For 10 crystals that contain antimony we collect here the Debye temperature and density, obtained from calculations with GFN1-xTB in tblite.

```
crystal             elastic Debye temperature (K)  density (g/cm³)
AlGa3SbAs3 (R3m)                            250.5            4.918
AlGa4SbAs4 (I-4m2)                          264.1            4.925
AlGa3SbAs3 (Cm)                             264.9            4.923
Al3GaSbAs3 (R3m)                            274.4            4.453
Al2Ga2SbAs2P (P2)                           287.2            4.375
Al2Ga2SbAsP2 (C2)                           320.9            4.061
AlGa3SbP3 (R3m)                             325.4            3.997
Al6SbAs3P2 (P31m)                           342.4            3.599
Al4SbP3 (P-43m)                             380.5            3.030
B5SbP4 (Imm2)                               784.4            3.905
```

Of the crystals in the table, AlGa4SbAs4 has the highest density, at 4.925 g/cm³, and Al4SbP3 the lowest, at 3.030 g/cm³. There is a general tendency for the density to be lower where the Debye temperature is higher. One exception is AlGa4SbAs4: its Debye temperature of 264.1 K is higher than that of AlGa3SbAs3 (R3m) (250.5 K), but its density, 4.925 g/cm³, is higher than the 4.918 g/cm³ of AlGa3SbAs3 (R3m). If we separate out the 7 crystals that contain gallium, their mean density comes to 4.522 g/cm³, while the rest average 3.511 g/cm³. Not every crystal considered here need be one that can be made. Some exist only on paper, and calculations of this kind cannot settle the question.